Below are 20 crystals that contain nitrogen with their minimum direct gaps. The values come from calculations with PW91, run in Quantum ESPRESSO 7.5. The geometries used here were relaxed with another method, PBEsol. Note on the mean atomic mass: it is taken from the formula. It was not calculated.

| crystal | structure | minimum direct gap (eV) | mean atomic mass (u) |
|---|---|---|---|
| Hf2SN2 | Immm | 2.11 | 83.41 |
| Sn3N4 | P6_3/m | 0.17 | 58.88 |
| In3BN4 | P3m1 | 0.20 | 51.41 |
| CsCSN | Pnma | 4.26 | 47.75 |
| ScInN2 | P3m1 | 1.47 | 46.95 |
| YSc3Ga3In2N9 | P31m | 2.06 | 43.81 |
| Sc3In2N5 | I4/mmm | 0.60 | 43.45 |
| GaN | zinc blende | 1.79 | 41.87 |
| GaB2SbN2 | Cm | 0.44 | 40.19 |
| YAlGa2N4 | Pm | 2.14 | 38.92 |
| InBN2 | R3m | 0.91 | 38.41 |
| YSc3Al3In2N9 | P31m | 2.00 | 36.69 |
| YAlN2 | C2/m | 2.08 | 35.98 |
| AlGa2N3 | P3m1 | 2.41 | 34.74 |
| Sc2Al2InN5 | Immm | 1.63 | 32.87 |
| HfSi5N8 | I-4 | 3.52 | 30.78 |
| Si3N4 | P6_3/m | 4.56 | 20.04 |
| Si3N4 | I-43d | 4.28 | 20.04 |
| Si2CN4 | Aea2 | 4.40 | 17.74 |
| AlBN2 | Pmc2_1 | 4.62 | 16.45 |

Crystals with a higher mean atomic mass mostly have a smaller minimum direct gap. The tendency does not hold for CsCSN and Sc2Al2InN5. The mean atomic mass of CsCSN is higher (47.75 u, against 32.87 u for Sc2Al2InN5). Its minimum direct gap is larger (4.26 eV, against 1.63 eV). The mean atomic mass of CsCSN is 47.75 u, that of ScInN2 is 46.95 u. These are almost equal. The minimum direct gap, however, is 4.26 eV for CsCSN and 1.47 eV for ScInN2. The largest value of the minimum direct gap is 4.62 eV, for AlBN2. The smallest is 0.17 eV, for Sn3N4. Split the table into the 4 crystals that contain silicon and the rest. The mean minimum direct gap is 4.19 eV for the first group and 1.81 eV for the second. Calculations like these cannot tell whether every crystal here can be made. Some are known only on paper.